## On the electron affinity and band gap of single layers

The following table gives the calculated electron affinity and band gap of 10 single layers. The calculations were carried out with PW91 in GPAW.

| crystal | electron affinity (eV) | band gap (eV) |
|---|---|---|
| GaP | 4.395 | 0.979 |
| Mg2PbBr6 | 3.528 | 3.397 |
| MgCl2 | 2.341 | 5.996 |
| AlN | 2.486 | 2.883 |
| GaTe | 3.927 | 1.428 |
| PtO2 | 5.368 | 1.656 |
| CaI2 | 2.873 | 3.921 |
| WS2 | 3.991 | 1.796 |
| MgBr2 | 2.694 | 4.776 |
| PtSe2 | 4.433 | 1.339 |

The band gap ranges from 0.979 eV for GaP to 5.996 eV for MgCl2. Crystals with a larger electron affinity tend to have a smaller band gap. An exception is provided by PtO2 and GaP. The electron affinity is larger for PtO2, at 5.368 eV compared with 4.395 eV, yet the band gap of PtO2 is larger, at 1.656 eV compared with 0.979 eV. Another deviation is observed for CaI2 and AlN. Of the two, the larger electron affinity belongs to CaI2, at 2.873 eV against 2.486 eV, whereas the band gap of CaI2 is larger, at 3.921 eV against 2.883 eV. Of the crystals listed, 3 contain magnesium. Their mean band gap is 4.723 eV, against 2.000 eV for the others.